Listed are 9 films that contain hafnium. For each, work function and density of states near the Fermi level were calculated with LDA, using SIESTA. All structures had been relaxed beforehand using PBEsol.

| crystal | crystal structure | film | work function (eV) | DOS within 0.2 eV of the Fermi level (states/eV per atom) |
|---|---|---|---|---|
| HfTiCrN3(110) | I4mm | 8.6 Å | 3.1 | 0.270 |
| HfWO4(100) | Cmmm | 6.8 Å | 4.8 | 0.314 |
| Zr2Hf2C3N(11-20) | R-3m | 6.5 Å | 3.0 | 0.355 |
| ZrHfN2(110) | P4/mmm | 9.0 Å | 2.3 | 0.363 |
| ZrHfNbN3(010) | Imm2 | 8.9 Å | 2.6 | 0.398 |
| HfTa2Si4Ge2(001) | – | 13 Å, Si at the surface | 4.3 | 0.490 |
| HfPtGe2(010) | Pmn2_1 | 11.5 Å | 3.8 | 0.532 |
| HfWCN(11-20) | P3m1 | 5.9 Å | 3.9 | 0.540 |
| Hf2HC(10-10) | R-3m | 5.7 Å | 3.7 | 0.561 |

Among the crystals listed, density of states near the Fermi level is highest for Hf2HC(10-10) and lowest for HfTiCrN3(110), with 0.561 states/eV per atom and 0.270 states/eV per atom respectively. No clear dependence of density of states near the Fermi level on work function is apparent in these data.